What the table holds is the elastic constant C12, elastic constant C11 and mean nearest-neighbour distance of 10 crystals of space group R3m, and every value comes from a PET-OMAD-S+D3(BJ) calculation run in UPET.

| crystal | C12 (GPa) | C11 (GPa) | mean nearest-neighbour distance (Å) |
|---|---|---|---|
| Si4SnC5 | 109 | 411 | 1.8943 |
| YSc2In2N5 | 113 | 357 | 2.2702 |
| WPBr | 51 | 194 | 2.4718 |
| Al4InP5 | 58 | 143 | 2.3605 |
| Zn2NCl | 82 | 141 | 2.0228 |
| Ga5In2P7 | 52 | 136 | 2.3560 |
| ScAsTe2Se | 30 | 96 | 2.7404 |
| Zn4CdTe2Se3 | 41 | 88 | 2.4842 |
| BiSb3Se6 | 28 | 82 | 2.8184 |
| BiSbTeSe2 | 27 | 82 | 2.8729 |

If we look down the elastic constant C12 column, YSc2In2N5 has the highest elastic constant C12, 113 GPa, while BiSbTeSe2 has the lowest elastic constant C12, 27 GPa. Broadly, crystals with a larger mean nearest-neighbour distance have a lower elastic constant C12, though not every pair follows this. Take YSc2In2N5 and Si4SnC5, though. The mean nearest-neighbour distance of YSc2In2N5 is larger, 2.2702 Å to 1.8943 Å, but its elastic constant C12, at 113 GPa, is higher than the 109 GPa of Si4SnC5. Averaging the elastic constant C12 over the 4 crystals that contain selenium gives 32 GPa. Over the others it gives 78 GPa.